The following entries cover 19 crystals of space group Cm that contain selenium. Their band gaps are calculated values, obtained with LAK in VASP 6.6.1. The geometries were taken from an earlier relaxation with PBEsol. The mean atomic mass requires no calculation beyond the formula itself. Calculations of this kind do not show whether all of these crystals can be made, and some exist only on paper.

| crystal | mean atomic mass (u) | band gap (eV) |
|---|---|---|
| LiBSe2 | 43.9 | 0.00 |
| Ti2FeSeS3 | 46.7 | 0.00 |
| Zn6Cd2SeS7 | 57.5 | 2.47 |
| AlGa2InSe6 | 75.5 | 1.18 |
| Mg2Cd6TeSe4S3 | 78.9 | 1.90 |
| MnCdSe2 | 81.3 | 2.10 |
| Nb5TeSeS2 | 81.7 | 0.00 |
| Ge2SnSe3 | 83.5 | 0.47 |
| CsRb3Se6 | 86.3 | 1.21 |
| Mo4TeSe7 | 88.7 | 0.00 |
| Zn3CdHg2Se6 | 98.6 | 0.97 |
| Ge2SnTe2Se | 99.7 | 0.33 |
| PtGe4Te3Se2 | 102.6 | 0.00 |
| Ge4PbTe3Se2 | 103.8 | 0.45 |
| Cd2TeSe | 107.8 | 1.24 |
| Ge2Sb2Te4Se | 108.7 | 0.00 |
| Pt4TeSe7 | 121.7 | 0.00 |
| BiSbTe2Se | 133.0 | 0.38 |
| Cd4Hg3Te6Se | 135.4 | 0.47 |

Close agreement in mean atomic mass between MnCdSe2 and Nb5TeSeS2 (81.3 u against 81.7 u) is not matched in band gap, where the values are 2.10 eV and 0.00 eV. No consistent connection between the mean atomic mass and the band gap can be seen among these crystals. Among the entries, 6 crystals contain cadmium. Their mean band gap is 1.52 eV, while that of the others is 0.31 eV.